Table: basal-plane phonon-limited resistivity at 300 K, product of resistivity and mean free path and basal-plane Drude plasma energy, crystals of three elements

Table of basal-plane phonon-limited resistivity at 300 K, product of resistivity and mean free path and basal-plane Drude plasma energy, calculated with PBEsol in the unnamed plane-wave code, covering 13 crystals of three elements.

| crystal | basal-plane phonon-limited resistivity at 300 K (μΩ cm) | resistivity × mean free path (×10⁻¹⁶ Ω m²) | basal-plane Drude plasma energy (eV) |
|---|---|---|---|
| Ag2AuSn (P-6m2) | 8.0 | 9.4 | 8.7 |
| TiNbAl2 (I-4m2) | 36.9 | 13.6 | 3.4 |
| Hf2Al3Ir (R-3m) | 33.5 | 14.4 | 3.7 |
| ScTiN2 (R-3m) | 13.5 | 9.7 | 5.8 |
| Ta2Al3Co (R-3m) | 39.7 | 12.8 | 3.5 |
| Nb2AlC (R3m) | 11.7 | 12.7 | 5.5 |
| Ti2AlRu3 (P4/mmm) | 9.6 | 11.7 | 5.0 |
| Ti2VC3 (I4/mmm) | 34.1 | 11.6 | 4.4 |
| HfNi2Si2 (I4/mmm) | 15.2 | 9.7 | 4.7 |
| Al2Cu3Ag (P3m1) | 6.9 | 9.4 | 7.0 |
| Mo2BAs (P-6m2) | 23.8 | 14.5 | 3.8 |
| Sc2SeS (R-3m) | 28.6 | 16.0 | 4.5 |
| VSiGe (I4mm) | 11.0 | 12.3 | 4.9 |

There is a general tendency here for a higher basal-plane Drude plasma energy to go with a smaller product of resistivity and mean free path. The trend fails for Sc2SeS and Ta2Al3Co. Although the basal-plane Drude plasma energy of Sc2SeS is higher (4.5 eV, against 3.5 eV), its product of resistivity and mean free path is larger, at 16.0 ×10⁻¹⁶ Ω m² against 12.8 ×10⁻¹⁶ Ω m².